**Summary of transverse speed of sound, minimum optical phonon frequency and longitudinal speed of sound in crystals of space group Pmm2**

r2SCAN calculations in VASP give the transverse speed of sound, minimum optical phonon frequency and longitudinal speed of sound shown below for 12 crystals of space group Pmm2.

```
crystal,transverse speed of sound (km/s),min. optical phonon at Γ (cm⁻¹),longitudinal speed of sound (km/s)
Hg4Te3S,1.29,10.68,2.80
Hg4TeSe3,1.31,14.16,2.88
Cd4Te3S,1.64,32.92,3.41
LuZrHf2,2.29,75.25,3.89
YZrHf2,2.37,74.02,4.08
GaInAsP,2.83,70.01,4.99
Ga4SbAs3,2.86,58.53,4.84
AlInAsP,3.02,85.41,5.41
Al4SbAs2P,3.46,75.32,6.03
Al4As3P,3.72,91.56,6.48
AlGaPN,4.39,155.62,7.64
TiMoN2,5.81,256.67,9.54
```

The minimum optical phonon frequency spans from 10.68 cm⁻¹ for Hg4Te3S to 256.67 cm⁻¹ for TiMoN2. Crystals whose minimum optical phonon frequency is higher tend to have a higher longitudinal speed of sound as well. One case against the tendency is LuZrHf2 versus GaInAsP: minimum optical phonon frequency 75.25 cm⁻¹ against 70.01 cm⁻¹, but longitudinal speed of sound 3.89 km/s against 4.99 km/s, so the longitudinal speed of sound of LuZrHf2 is lower. The 3 crystals that contain tellurium have a mean minimum optical phonon frequency of 19.25 cm⁻¹, the others one of 104.71 cm⁻¹.